# Calculated defect formation energy and density of states near the Fermi level for point defects in crystals that contain copper

Here are 9 point defects in crystals that contain copper with their defect formation energy and density of states near the Fermi level. The values come from PBE calculations run in VASP 6.6.1.

```
crystal,crystal structure,defect,defect formation energy (eV),DOS within 0.4 eV of the Fermi level (states/eV per atom)
AlNiCu,P3m1,"Ni vacancy, cell of 26 atoms",1.43,0.569
Cu6SeS5,P3m1,"Cu vacancy (site 6 of 6), cell of 35 atoms",0.83,0.407
CuAuSnBi,P3m1,"Sn-on-Cu antisite, cell of 36 atoms",0.76,0.392
Al2CuAg,P2/m,"Ag vacancy, cell of 31 atoms",0.60,0.360
ZnNiCu2,P4/mmm,"Cu vacancy, cell of 31 atoms",1.07,0.335
Al3Cu2,P-3m1,"C interstitial, cell of 31 atoms",2.08,0.291
Cd5Cu2,P6_3/mmc,"H interstitial, cell of 29 atoms",0.58,0.240
CaCuO2,P4/mmm,"Ca-on-Cu antisite, cell of 32 atoms",-2.72,0.163
CuBiTeO,P4/nmm,"Te vacancy, cell of 31 atoms",2.06,0.149
```

In this set, knowing the defect formation energy doesn't tell you much about the density of states near the Fermi level. The C interstitial in Al3Cu2 has the highest defect formation energy in the table (2.08 eV), and the Ca-on-Cu antisite in CaCuO2 has the lowest defect formation energy (−2.72 eV). For the defect energies, the atoms are taken from or given to the pure elements, and the defects carry no charge.